The following table contains effective hole mass and shear modulus for 13 crystals of four elements. The values were calculated with VASP at the BEEF-vdW level.

```
crystal,hole mass (mₑ),shear modulus (GPa)
Sr2Sb2S3O2 (C2/m),0.6,20
GaBAsP (R3m),0.2,70
BaYSe2F (P4/mmm),0.5,30
Mg2Al2Te2S3 (P-3m1),0.4,14
Mg2AlAgSe4 (I-42m),1.7,17
Ti4PdPt3Ge4 (P-43m),0.7,51
TiZn2GeO6 (R3),2.6,83
MgSnPbS3 (P3m1),0.2,30
Ti4Pd3PtGe4 (P-43m),0.8,45
NbAlPb2O6 (Fm-3m),0.5,87
MgSn3C4N8 (R-3m),0.6,24
CaBiAsO6 (P312),4.1,46
AgHgSCl (Pmma),2.0,5
```

Among the crystals listed, NbAlPb2O6 has the highest shear modulus, at 87 GPa, and AgHgSCl the lowest, at 5 GPa. No clear relation between the effective hole mass and the shear modulus is apparent in this table. When the 4 crystals that contain sulfur are taken separately, their mean shear modulus is 17 GPa, against 50 GPa for all others. Whether each of these crystals can actually be made is not shown by such calculations, and some are known only on paper.